# Band gaps for a set of crystals of space group I4/mmm that contain zinc

PBE calculations in FLEUR MaX-R8.1 give the band gaps of the 10 crystals of space group I4/mmm that contain zinc listed here. All structures had first been relaxed, using PBEsol. Mean atomic masses are taken from the formulas, not from the calculations.

| crystal | mean atomic mass (u) | band gap (eV) |
|---|---|---|
| Zn4PbSe5 | 86.36 | 0.000 |
| BaZn2As2 | 83.59 | 0.000 |
| ZrZn3 | 71.84 | 0.000 |
| Ti2Zn5Rh | 65.69 | 0.000 |
| Sr2Zn3As2O2 | 61.47 | 0.703 |
| ZnPb2H6 | 53.98 | 0.000 |
| Ca2ZnP2 | 41.50 | 0.323 |
| Mg3Zn2O5 | 28.37 | 2.261 |
| Mg2ZnO3 | 27.00 | 2.444 |
| Mg3ZnO4 | 25.29 | 2.566 |

- The mean band gap is 2.424 eV among the 3 crystals that contain magnesium and 0.147 eV among the rest.
- In most cases, the crystals with the larger band gap have the lower mean atomic mass.
- Exceptions exist. For Sr2Zn3As2O2, the band gap is 0.703 eV and the mean atomic mass 61.47 u, for ZnPb2H6 they are 0.000 eV and 53.98 u, so the band gap of Sr2Zn3As2O2 is larger while its mean atomic mass is higher.